## Crystals of space group I-4m2: effective electron mass and formation energy

We run LDA calculations in GPAW on 11 crystals of space group I-4m2 and collect their effective electron mass and formation energy in the table below. The formula alone fixes the mean atomic mass, so that column needs no calculation.

| crystal | electron mass (mₑ) | mean atomic mass (u) | formation energy (eV/atom) |
|---|---|---|---|
| ZnCd2Se3 | 0.06 | 87.9 | -0.5722 |
| CsGaF4 | 0.55 | 46.4 | -2.7710 |
| Al2GaAs2P | 0.33 | 50.8 | -0.4574 |
| Sc2SeO2 | 0.21 | 40.2 | -3.0453 |
| ScTaSi2O8 | 1.57 | 34.2 | -3.3118 |
| RbGaF4 | 0.57 | 38.5 | -2.7780 |
| Ga2BP3 | 0.32 | 40.5 | -0.2030 |
| Al3Sb2As | 0.13 | 66.6 | -0.2350 |
| KGaF4 | 0.62 | 30.8 | -2.7715 |
| ZrGeO4 | 0.61 | 38.0 | -2.8149 |
| GaTlF4 | 0.50 | 58.3 | -2.3259 |

If we compare any two crystals, the one with the larger effective electron mass most often has the lower mean atomic mass. Take GaTlF4 and Sc2SeO2. The effective electron mass of GaTlF4 is larger, 0.50 mₑ against 0.21 mₑ, but its mean atomic mass, 58.3 u, is higher than that of Sc2SeO2, 40.2 u.

Of all these crystals, ZnCd2Se3 shows the smallest effective electron mass at 0.06 mₑ, while ScTaSi2O8 reaches 1.57 mₑ, the largest effective electron mass here. KGaF4 0.62 mₑ, RbGaF4 0.57 mₑ, CsGaF4 0.55 mₑ: we swap one element for the next one down its group, and the effective electron mass goes down at every step.